## Crystals of two elements: density of states near the Fermi level and mean nearest-neighbour distance

Below are the density of states near the Fermi level and mean nearest-neighbour distance of 9 crystals of two elements. All values were calculated with WC using ABINIT.

\begin{tabular}{lrrr}
\hline
crystal & structure & DOS within 0.2 eV of the Fermi level (states/eV per atom) & mean nearest-neighbour distance (Å) \\
\hline
HfN & NiAs type & 0.261 & 2.254 \\
TaGe & zinc blende & 0.808 & 2.506 \\
YGa2 & P6/mmm & 0.412 & 2.651 \\
ZrS2 & fluorite & 0.193 & 2.682 \\
GePb & zinc blende & 0.176 & 2.742 \\
CdSe & NiAs type & 0.060 & 2.831 \\
HgPd & P4/mmm & 0.272 & 2.843 \\
Ag3Au & Cu3Au type & 0.262 & 2.876 \\
MgAg3 & Cu3Au type & 0.286 & 2.891 \\
\hline
\end{tabular}

Across these crystals, the density of states near the Fermi level does not follow the mean nearest-neighbour distance in any obvious direction. None of the other crystals reaches the density of states near the Fermi level of TaGe, which is 0.808 states/eV per atom, and none goes below that of CdSe, which is 0.060 states/eV per atom.